The table below lists band gaps for 12 crystals that contain magnesium, calculated with PBE in GPAW. The crystal structures had been relaxed with PBEsol before these calculations. The mean atomic masses were worked out from the formulas alone.

| crystal | structure | band gap (eV) | mean atomic mass (u) |
|---|---|---|---|
| MgHgSe2 | P3m1 | 0.307 | 95.7 |
| MgSn3 | Cmmm | 0.000 | 95.1 |
| Mg2Sn2Te3S | Pmmm | 0.000 | 87.6 |
| MgCdSe2 | Amm2 | 1.417 | 73.7 |
| Mg3Te2Se | Immm | 0.488 | 67.8 |
| Mg2Ge5SnO8 | Pm | 1.079 | 41.2 |
| MgBeCdS3 | P3m1 | 2.138 | 40.3 |
| Mg2WMoH4O10 | P1 | 3.904 | 27.4 |
| Mg2ZnO3 | C2/m | 2.789 | 27.0 |
| LiMg7 | P-6m2 | 0.000 | 22.1 |
| MgTiB2O6 | R-3 | 3.010 | 19.0 |
| MgBe2N2 | P-3m1 | 4.177 | 14.1 |

In most pairs of crystals, the one with the higher mean atomic mass has the smaller band gap. For MgCdSe2 and LiMg7 the order is different: MgCdSe2 has the higher mean atomic mass (73.7 u versus 22.1 u), while its band gap (1.417 eV) is larger than that of LiMg7 (0.000 eV). Taking the 3 crystals that contain tin separately, their mean band gap comes to 0.360 eV, while the others average 2.026 eV.